### Values of ionisation energy, band gap and electron affinity in single layers

The following table gives calculated ionisation energy, band gap and electron affinity for 8 single layers. The calculations used PBE as implemented in Quantum ESPRESSO 7.5. The crystal structures were relaxed beforehand with r2SCAN.

\begin{tabular}{lrrr}
\hline
crystal & ionisation energy (eV) & band gap (eV) & electron affinity (eV) \\
\hline
Ga2InTe3 & 5.30 & 1.482 & 3.816 \\
GaInTe2 & 5.34 & 1.487 & 3.853 \\
GaIn5Te6 & 5.39 & 1.448 & 3.938 \\
InTe & 5.40 & 1.462 & 3.934 \\
Ga3In3Te2Se4 & 5.53 & 1.440 & 4.094 \\
ZrSeS & 5.96 & 0.825 & 5.138 \\
SnSeS & 6.18 & 0.994 & 5.188 \\
HfS2 & 6.43 & 1.412 & 5.021 \\
\hline
\end{tabular}

Crystals with a larger electron affinity generally have a smaller band gap. One departure from the trend concerns GaInTe2 and Ga2InTe3. The electron affinity is 3.853 eV for GaInTe2 and 3.816 eV for Ga2InTe3, while the band gap is 1.487 eV and 1.482 eV respectively, so the band gap of GaInTe2 is larger. The band gap is largest for GaInTe2, with 1.487 eV, and smallest for ZrSeS, with 0.825 eV. Averaged over the 5 crystals that contain indium, the band gap is 1.464 eV, compared with 1.077 eV for the remaining entries.